**Comparison of crystals of space group Cmmm by calculated volume per atom, formation energy and maximum zone-centre phonon frequency without LO shift**

Listed below are the volume per atom, formation energy and maximum zone-centre phonon frequency without LO shift of 11 crystals of space group Cmmm, as calculated with MACE-MPA-0 in MACE.

| crystal | volume per atom (Å³) | formation energy (eV/atom) | max. phonon at Γ, no LO shift (cm⁻¹) |
|---|---|---|---|
| HfTiTe4 | 30.532 | -0.6441 | 200.85 |
| Fe2Ni9Pt | 11.530 | -0.0686 | 255.00 |
| Mg7ZnSe8 | 20.651 | -1.1393 | 299.23 |
| TaSi | 15.504 | -0.2323 | 320.36 |
| NbSi | 15.811 | -0.3208 | 331.47 |
| VSi | 12.999 | -0.3124 | 346.72 |
| Ba3Ti2NbO9 | 13.599 | -3.1348 | 512.67 |
| TaSO | 15.486 | -1.7899 | 569.04 |
| HfNbO4 | 12.567 | -3.0983 | 637.03 |
| GePbO4 | 12.135 | -1.3017 | 650.10 |
| ScSbO4 | 12.293 | -2.4995 | 714.15 |

In most cases, the formation energy is lower where the maximum zone-centre phonon frequency without LO shift is higher. An exception to this tendency is provided by TaSi and HfTiTe4: TaSi has the higher maximum zone-centre phonon frequency without LO shift of the two (320.36 cm⁻¹ against 200.85 cm⁻¹), yet its formation energy (-0.2323 eV/atom) is higher than that of HfTiTe4 (-0.6441 eV/atom). The tendency is also broken by VSi and Mg7ZnSe8. The maximum zone-centre phonon frequency without LO shift of VSi (346.72 cm⁻¹) is higher than that of Mg7ZnSe8 (299.23 cm⁻¹), but the formation energy of VSi (-0.3124 eV/atom) is higher than the -1.1393 eV/atom reported for Mg7ZnSe8.